### Calculated transverse speed of sound, formation energy, mean nearest-neighbour distance and Poisson's ratio of crystals that contain copper

I calculated the transverse speed of sound, formation energy, mean nearest-neighbour distance and Poisson's ratio of 13 crystals that contain copper with LDA, using SIESTA, and collect the results in the table below.

\begin{tabular}{lrrrrr}
\hline
crystal & structure & transverse speed of sound (km/s) & formation energy (eV/atom) & mean nearest-neighbour distance (Å) & Poisson's ratio \\
\hline
NaCu2 & cubic Laves & 2.774 & 0.15 & 2.61 & 0.274 \\
CdCuAgGeTe4 & I-4 & 1.655 & -0.01 & 2.60 & 0.361 \\
NaCuS & P4/nmm & 2.906 & -0.81 & 2.52 & 0.277 \\
Al2CoCu & Heusler & 3.415 & -0.42 & 2.48 & 0.310 \\
Al2CuAsSe2 & I-4m2 & 2.648 & -0.53 & 2.40 & 0.322 \\
LiCuBrCl & Pm & 1.328 & -1.21 & 2.32 & 0.421 \\
Al2CuAsS2 & I-4m2 & 3.146 & -0.79 & 2.30 & 0.317 \\
Cu4BrCl3 & P-43m & 1.409 & -0.50 & 2.29 & 0.433 \\
Al2CuAgS4 & I-4 & 2.656 & -0.90 & 2.29 & 0.359 \\
Zn3CuS4 & P-43m & 2.392 & -0.67 & 2.26 & 0.370 \\
MgCu2SiS4 & I-42m & 2.886 & -0.83 & 2.21 & 0.351 \\
LiCu3O2 & R-3m & 0.988 & -0.90 & 1.78 & 0.478 \\
CuTeCN & P6\_3mc & 1.755 & 0.49 & 1.57 & 0.380 \\
\hline
\end{tabular}

As a rule, though not without exception, a crystal with a higher Poisson's ratio has a lower transverse speed of sound here. This does not hold for Al2CuAsS2 and NaCu2. Although Al2CuAsS2 has the higher Poisson's ratio (0.317 against 0.274), its transverse speed of sound (3.146 km/s) is higher than that of NaCu2 (2.774 km/s). I find a mean transverse speed of sound of 2.966 km/s for the 4 crystals that contain aluminium, and of 2.010 km/s for the rest.